The table lists 13 point defects in crystals that contain selenium. For each crystal it gives the maximum gap near the Fermi level and distance to the site's neighbours. All values were calculated with r2SCAN in VASP.

```
crystal       crystal structure                             defect  max. gap near the Fermi level (eV)  mean distance to neighbours (Å)
BiSeO                    I4/mmm         As-doped, cell of 30 atoms                                 0.3                           2.3206
Zn2SeS                     P3m1                           5.56% Al                                 1.8                           2.3384
Mo2SeS3                       –                     16.7% P, sheet                                 1.2                           2.3917
CdPbSe2                  P6_3mc         Al-doped, cell of 32 atoms                                 1.3                           2.4197
BeSe                zinc blende                            6.25% I                                 2.8                           2.5815
ZrSeS2                        –   V-doped, sheet, cell of 32 atoms                                 1.2                           2.6018
Zn3SeS2                     R3m                             25% Cl                                 0.7                           2.6584
Li2Se              antifluorite         Cl-doped, cell of 48 atoms                                 3.3                           2.7266
Zn4Cd4Te5Se3                 Pm                             25% Ga                                 0.3                           2.7658
BiSb3Se6                      –  Cd-doped, sheet, cell of 20 atoms                                 0.9                           2.8795
MgSe                zinc blende                             3.7% I                                 3.3                           2.9138
BaTiSe3                    P3m1                           5.56% As                                 0.6                           3.0582
SnPb2Se3                  P-3m1         Te-doped, cell of 24 atoms                                 0.2                           3.1808
```

The largest distance to the site's neighbours belongs to Te-doped SnPb2Se3, with 3.1808 Å. The smallest belongs to As-doped BiSeO, with 2.3206 Å. Knowing the distance to the site's neighbours does not help to predict the maximum gap near the Fermi level for these crystals. The mean distance to the site's neighbours is 2.4976 Å for the 4 crystals that contain sulfur. It is 2.7607 Å for the others. The distance to the site's neighbours hardly differs between Cd-doped BiSb3Se6 and MgSe with 3.7% I. It is 2.8795 Å and 2.9138 Å. The maximum gap near the Fermi level is clearly different, at 0.9 eV and 3.3 eV.